# Calculated density of states near the Fermi level, distance to the site's neighbours, change in volume per atom and substitution energy of tin-doped crystals

We calculated the density of states near the Fermi level, distance to the site's neighbours, change in volume per atom and substitution energy of 15 tin-doped crystals at the HSE06 level with the unnamed code. The values are listed in the table below.

\begin{tabular}{lrrrrrr}
\hline
crystal & crystal structure & defect & DOS within 0.4 eV of the Fermi level (states/eV per atom) & mean distance to neighbours (Å) & change in volume (\%) & substitution energy (eV) \\
\hline
La2GaIn & P4/mmm & Sn-doped, cell of 32 atoms & 0.415 & 3.344 & 0.824 & -0.259 \\
In2Pt & antifluorite & Sn-doped, cell of 24 atoms & 0.320 & 2.981 & 3.172 & 1.973 \\
Ti2GaC & P6\_3/mmc & Sn-doped, cell of 32 atoms & 0.248 & 2.969 & 0.938 & -0.104 \\
NbAl3 & I4/mmm & Sn-doped, cell of 36 atoms & 0.110 & 2.874 & 1.289 & 1.462 \\
BaMg2Ge2 & I4/mmm & Sn-doped, cell of 25 atoms & 0.314 & 2.837 & 1.103 & 0.913 \\
AlPt3 & Cu3Au type & Sn-doped, cell of 32 atoms & 0.472 & 2.805 & 1.371 & 1.247 \\
AgPt3 & Cu3Au type & Sn-doped, cell of 32 atoms & 0.645 & 2.802 & 0.447 & -1.886 \\
Ba2MgGa7 & P-4m2 & Sn-doped, cell of 40 atoms & 0.233 & 2.785 & 0.461 & -0.105 \\
V3Ge & Pm-3n & Sn-doped, cell of 32 atoms & 0.798 & 2.739 & 1.488 & 1.235 \\
AlAs & NiAs type & Sn-doped, cell of 36 atoms & 0.124 & 2.733 & 1.802 & 1.157 \\
CoSi2 & fluorite & Sn-doped, cell of 24 atoms & 0.161 & 2.623 & 6.733 & 3.700 \\
NiSi & P2\_13 & Sn-doped, cell of 32 atoms & 0.256 & 2.552 & 2.912 & 1.454 \\
FeCo2Si & Heusler & Sn-doped, cell of 32 atoms & 0.114 & 2.535 & 2.626 & 1.747 \\
FeSi & CsCl type & Sn-doped, cell of 32 atoms & 0.082 & 2.447 & 3.059 & 3.477 \\
AlCo2Si2 & P-3m1 & Sn-doped, cell of 45 atoms & 0.226 & 2.431 & 1.523 & 2.147 \\
\hline
\end{tabular}

Across the table, the change in volume per atom is largest for Sn-doped CoSi2 (6.733 %) and smallest for Sn-doped AgPt3 (0.447 %). There is a broad tendency for the substitution energy to increase with the change in volume per atom: entries with a larger change in volume per atom mostly show a higher substitution energy.

Sn-doped AlAs and Sn-doped NbAl3 provide a counterexample. The change in volume per atom of Sn-doped AlAs is larger (1.802 % against 1.289 %), but the substitution energy of Sn-doped AlAs is lower (1.157 eV against 1.462 eV). The same departure from the trend is seen for Sn-doped NiSi and Sn-doped AlCo2Si2: the change in volume per atom is larger for Sn-doped NiSi (2.912 %) than for Sn-doped AlCo2Si2 (1.523 %), but the substitution energy of Sn-doped NiSi (1.454 eV) is lower than that of Sn-doped AlCo2Si2 (2.147 eV). All defects are neutral, and their energies refer to atoms exchanged with the pure elements.